Mean nearest-neighbour distance and lattice parameter c across a set of crystals of space group P6/mmm that contain platinum

For this exercise we calculated the mean nearest-neighbour distance and lattice parameter c of 11 crystals of space group P6/mmm that contain platinum with SevenNet-0, using SevenNet, and collected the results in the table. No calculation is behind the mean atomic mass. The formula of each crystal determines it.

```
crystal  mean nearest-neighbour distance (Å)  mean atomic mass (u)   c (Å)
NaAlPt3                               2.6410                 127.0  6.6540
NaPt3C                                2.3102                 124.0  5.5982
NaPt3B                                2.2898                 123.8  5.5752
YPt6B2                                2.2665                 142.3  5.5680
CaPt6B2                               2.2597                 136.9  5.5168
SrPt6B2                               2.2694                 142.2  5.5033
YPt5                                  2.7624                 177.4  4.4699
LaPt5                                 2.7965                 185.7  4.4490
YbPt5                                 2.7558                 191.4  4.4400
CaPt5                                 2.7713                 169.2  4.4261
BaPt5                                 2.8070                 185.5  4.3535
```

In most cases, the crystal with the higher mean atomic mass has the smaller lattice parameter c. The tendency does not hold for NaAlPt3 and NaPt3B. The mean atomic mass of NaAlPt3 is higher, 127.0 u against 123.8 u, but its lattice parameter c, 6.6540 Å, is larger than that of NaPt3B, 5.5752 Å.